Crystals of space group Cmmm: transverse speed of sound, Poisson's ratio and minimum optical phonon frequency

We calculated transverse speed of sound, Poisson's ratio and minimum optical phonon frequency for 11 crystals of space group Cmmm with PBEsol, running the unnamed code. The values follow.

| crystal | transverse speed of sound (km/s) | Poisson's ratio | min. optical phonon at Γ (cm⁻¹) |
|---|---|---|---|
| Sc2BiF9 | 3.025 | 0.33 | -152.1 |
| Mo2SiGe | 2.658 | 0.37 | -148.5 |
| YSc4GaN6 | 5.266 | 0.21 | -139.0 |
| LuSc2F9 | 3.355 | 0.31 | 16.4 |
| AlRe2B2 | 3.175 | 0.30 | 90.9 |
| ZrHf2NbN4 | 3.873 | 0.26 | 109.0 |
| IrWO4 | 2.894 | 0.36 | 111.1 |
| ScWO4 | 3.539 | 0.32 | 115.0 |
| Mo5B6 | 4.917 | 0.24 | 116.8 |
| ThMoB4 | 4.619 | 0.17 | 131.0 |
| AlMo2B2 | 4.442 | 0.26 | 214.0 |

- Mo2SiGe has the highest Poisson's ratio in the table, 0.37. The lowest belongs to ThMoB4, with 0.17.
- Crystals with a higher Poisson's ratio mostly have a lower transverse speed of sound.
- The tendency fails for ScWO4 and AlRe2B2: Poisson's ratio 0.32 against 0.30, transverse speed of sound 3.539 km/s against 3.175 km/s. The crystal with the higher Poisson's ratio, ScWO4, has the higher transverse speed of sound.
- Split by whether they contain boron, the crystals give mean Poisson's ratios of 0.24 for the 4 that do and 0.31 for the others.

As usual, negative values in the phonon table mark imaginary frequencies, so the structure is not stable in its present form.